Crystals of space group C2/m: density, mean nearest-neighbour distance and formation energy

This screening covers 10 crystals of space group C2/m. For each crystal, the density, mean nearest-neighbour distance and formation energy were computed at the r2SCAN level using VASP 6.6.1.

| crystal | density (g/cm³) | mean nearest-neighbour distance (Å) | formation energy (eV/atom) |
|---|---|---|---|
| Mg2Mn3O8 | 4.3 | 1.90 | −2.389 |
| Cd2GeSn2O8 | 6.2 | 1.99 | −1.573 |
| ZrHf2NbO8 | 7.5 | 2.06 | −3.531 |
| TaWC2 | 14.9 | 2.17 | −0.231 |
| TaNb2C3 | 10.0 | 2.23 | −0.601 |
| Ta2S5 | 4.1 | 2.29 | −0.818 |
| HfSi3Se8 | 5.7 | 2.45 | −0.405 |
| CaAs3 | 4.7 | 2.58 | −0.680 |
| Ge3SnSe4 | 5.7 | 2.75 | −0.199 |
| Cd4TeSeS2 | 6.5 | 2.75 | −0.581 |

There is a tendency for formation energy and mean nearest-neighbour distance to move in the same direction. Crystals with a higher formation energy mostly show a larger mean nearest-neighbour distance. TaWC2 and CaAs3 run against this trend. TaWC2 has the higher formation energy (−0.231 eV/atom against −0.680 eV/atom). Yet its mean nearest-neighbour distance is smaller, at 2.17 Å against 2.58 Å.